The table lists the net spin moment per atom, volume per atom and formation energy of 8 crystals that contain yttrium, calculated with PBE in VASP 6.6.1. The mean atomic mass is taken from the formulas. It is not an output of the calculations.

```
crystal,net moment per atom (μB),mean atomic mass (u),volume per atom (Å³),formation energy (eV/atom)
YGa2Ni3 (P6/mmm),0.00,67,15.0,-0.55
Y2CoC4 (Ibam),0.06,41,13.0,-0.29
Y2CoP3 (P6/mmm),0.00,55,17.7,-0.93
Y2Fe17C3 (R-3m),1.56,53,12.2,-0.09
Y3Mn8Pb4 (P6_3mc),1.06,102,19.4,0.08
YCoAs (P6_3/mmc),0.00,74,18.4,-0.87
Y2Ni3Si5 (Ibam),0.00,49,15.1,-0.80
Y4MgCo (F-43m),0.00,73,26.2,-0.15
```

Across the table, a larger net spin moment per atom and a higher formation energy generally occur together. The trend does not hold for Y2CoC4 and Y4MgCo, among others: Y2CoC4 has the larger net spin moment per atom of the two (0.06 μB against 0.00 μB) but a lower formation energy (−0.29 eV/atom against −0.15 eV/atom). Y2CoP3 sits at the bottom of the formation energy range with −0.93 eV/atom, and Y3Mn8Pb4 at the top with 0.08 eV/atom.